## Calculated effective electron mass and band gap, crystals that contain carbon

Calculations with PBEsol in GPAW gave the effective electron mass and band gap of 6 crystals that contain carbon, which are listed in the table. All crystal structures came from an earlier relaxation with r2SCAN. The mean atomic mass was worked out from the formula and was not part of the computed results.

| crystal | structure | electron mass (mₑ) | band gap (eV) | mean atomic mass (u) |
|---|---|---|---|---|
| Ge7C5 | R3 | 0.32 | 0.5 | 47.37 |
| MgCdC2S6 | R-3 | 0.49 | 0.8 | 35.31 |
| K2PtC2 | P-3m1 | 0.26 | 0.9 | 59.46 |
| CdCO3 | R-3c | 0.58 | 2.7 | 34.48 |
| Si3CO8 | Fmm2 | 1.08 | 6.3 | 18.69 |
| CO2 | P6_222 | 1.25 | 6.3 | 14.67 |

The 3 crystals that contain oxygen averaged 5.1 eV in band gap, while all other crystals averaged 0.7 eV. A larger band gap tended to go with a larger effective electron mass in this table. K2PtC2 and Ge7C5 did not fit this. The band gap of K2PtC2 was larger (0.9 eV against 0.5 eV), but its effective electron mass, 0.26 mₑ, was smaller than the 0.32 mₑ of Ge7C5.